This table contains calculated values of maximum shift of a host atom and gap between filled and empty levels for 12 silicon vacancies in crystals that contain carbon. All calculations were done in VASP using PBE.

```json
[
  {"crystal": "SiC7", "crystal structure": "P-42m", "defect": "Si vacancy, −1% biaxial strain in the (001) plane, cell of 31 atoms", "max. shift of a host atom (Å)": 0.1, "gap between filled and empty levels (eV)": 0.00},
  {"crystal": "Si7SnC8", "crystal structure": "Pm", "defect": "Si vacancy (site 1 of 7), cell of 31 atoms", "max. shift of a host atom (Å)": 0.3, "gap between filled and empty levels (eV)": 0.15},
  {"crystal": "HfTiSi2C4", "crystal structure": "P3m1", "defect": "Si vacancy (site 2 of 2), cell of 31 atoms", "max. shift of a host atom (Å)": 1.1, "gap between filled and empty levels (eV)": 0.23},
  {"crystal": "TiSi5C6", "crystal structure": "P3m1", "defect": "Si vacancy (site 1 of 5), cell of 47 atoms", "max. shift of a host atom (Å)": 0.4, "gap between filled and empty levels (eV)": 0.66},
  {"crystal": "SiC", "crystal structure": "I-4m2", "defect": "Si vacancy, +1% biaxial strain in the (001) plane, cell of 31 atoms", "max. shift of a host atom (Å)": 0.2, "gap between filled and empty levels (eV)": 0.00},
  {"crystal": "Si2CN4", "crystal structure": "Aea2", "defect": "Si vacancy, cell of 27 atoms", "max. shift of a host atom (Å)": 1.1, "gap between filled and empty levels (eV)": 0.11},
  {"crystal": "Si2SnC3", "crystal structure": "P3m1", "defect": "Si vacancy (site 2 of 2), cell of 23 atoms", "max. shift of a host atom (Å)": 0.4, "gap between filled and empty levels (eV)": 0.31},
  {"crystal": "HfSiC2", "crystal structure": "R3m", "defect": "Si vacancy, cell of 27 atoms", "max. shift of a host atom (Å)": 0.5, "gap between filled and empty levels (eV)": 0.00},
  {"crystal": "TiSiC2", "crystal structure": "P3m1", "defect": "Si vacancy, cell of 35 atoms", "max. shift of a host atom (Å)": 0.4, "gap between filled and empty levels (eV)": 0.15},
  {"crystal": "HfTi2Si3C6", "crystal structure": "P31m", "defect": "Si vacancy, cell of 35 atoms", "max. shift of a host atom (Å)": 0.4, "gap between filled and empty levels (eV)": 0.09},
  {"crystal": "Si6GeC5", "crystal structure": "P31m", "defect": "Si vacancy (site 3 of 3), cell of 35 atoms", "max. shift of a host atom (Å)": 1.8, "gap between filled and empty levels (eV)": 0.04},
  {"crystal": "SiSnC2", "crystal structure": "P3m1", "defect": "Si vacancy (site 1 of 2), cell of 31 atoms", "max. shift of a host atom (Å)": 0.4, "gap between filled and empty levels (eV)": 0.00}
]
```

The mean gap between filled and empty levels is 0.28 eV for the 4 crystals that contain titanium and 0.08 eV for all other crystals in the table. Comparing the gap between filled and empty levels with the maximum shift of a host atom for these crystals gives no clear relation.